### Values of elastic constant C12 and c-axis Drude plasma energy in crystals that contain gold

For 12 crystals that contain gold I have put together the elastic constant C12 and c-axis Drude plasma energy below. None of these numbers are measured. They come from PBEsol calculations run in the unnamed code.

| crystal | C12 (GPa) | c-axis Drude plasma energy (eV) |
|---|---|---|
| InAu2Pd (I-4m2) | 147.19 | 8.263 |
| InCuAu2 (P3m1) | 108.76 | 6.688 |
| Cu2AuSn (P3m1) | 105.17 | 8.123 |
| Al2CuAu (P3m1) | 100.08 | 6.714 |
| AgAuPd2Sn (P3m1) | 121.59 | 5.504 |
| InAgAuPd (P3m1) | 108.18 | 6.022 |
| GaAuPdSn (P3m1) | 106.52 | 6.332 |
| InAg2Au (P-6m2) | 88.81 | 7.113 |
| CoAuSn2 (P-3m1) | 97.02 | 3.704 |
| Y3Zn2Au (P4/mmm) | 59.03 | 2.934 |
| AuPd2SnSb (P3m1) | 124.19 | 5.081 |
| Ag2AuSn (P3m1) | 91.51 | 7.471 |

The c-axis Drude plasma energy does not follow the elastic constant C12 in any obvious way in this set.

One caution: a calculation of this kind does not show that a crystal can be made. Some of the ones here exist only on paper.